For 11 crystals of space group Pm-3m that contain hydrogen, the table gives Poisson's ratio and refractive index. The values come from PBEsol calculations that I run in Quantum ESPRESSO.

\begin{tabular}{lrr}
\hline
crystal & Poisson's ratio & long-wavelength refractive index \\
\hline
K4HBr3 & 0.2700 & 1.635 \\
K4HCl3 & 0.2654 & 1.577 \\
K4H3Br & 0.2407 & 1.662 \\
K4H3Cl & 0.2356 & 1.643 \\
K4H3F & 0.2214 & 1.619 \\
Li4HI3 & 0.2179 & 2.074 \\
Na4H3Cl & 0.2108 & 1.741 \\
Cs3KH4 & 0.2098 & 1.789 \\
Li4HCl3 & 0.2065 & 1.799 \\
Rb3KH4 & 0.2062 & 1.713 \\
Li4H3Cl & 0.1605 & 1.938 \\
\hline
\end{tabular}

The Poisson's ratio ranges from 0.1605 for Li4H3Cl up to 0.2700 for K4HBr3. As a rule, though not a strict one, a crystal with a higher refractive index has a lower Poisson's ratio. Against this tendency, Li4HI3 has a higher refractive index than Rb3KH4 (2.074 against 1.713) and yet a higher Poisson's ratio (0.2179 against 0.2062). The mean Poisson's ratio is 0.1950 among the crystals that contain lithium (there are 3) and 0.2325 among the others.